The c-axis lattice thermal conductivity at 300 K and longitudinal speed of sound of crystals with the wurtzite structure

Calculated with PET-OMat-S in UPET, the c-axis lattice thermal conductivity at 300 K and longitudinal speed of sound of 12 crystals with the wurtzite structure are set out below.

```
crystal  c-axis lattice thermal conductivity at 300 K (W/(m K))  longitudinal speed of sound (km/s)
CdSe                                                       9.44                                 3.5
InSb                                                      10.62                                 3.5
MgTe                                                      12.97                                 3.7
ZnTe                                                      12.98                                 3.6
ZnSe                                                      13.93                                 4.2
GaSb                                                      17.51                                 3.9
GaAs                                                      27.68                                 4.6
MgS                                                       35.32                                 6.2
ZnO                                                       54.34                                 5.8
AlP                                                       76.41                                 7.9
AlN                                                      253.18                                10.5
SiC                                                      351.53                                12.0
```

On the whole, a higher longitudinal speed of sound goes with a higher c-axis lattice thermal conductivity at 300 K. The tendency does not hold for MgTe and ZnTe. Here the crystal with the higher longitudinal speed of sound, MgTe (3.7 km/s against 3.6 km/s), has the lower c-axis lattice thermal conductivity at 300 K (12.97 W/(m K) against 12.98 W/(m K)).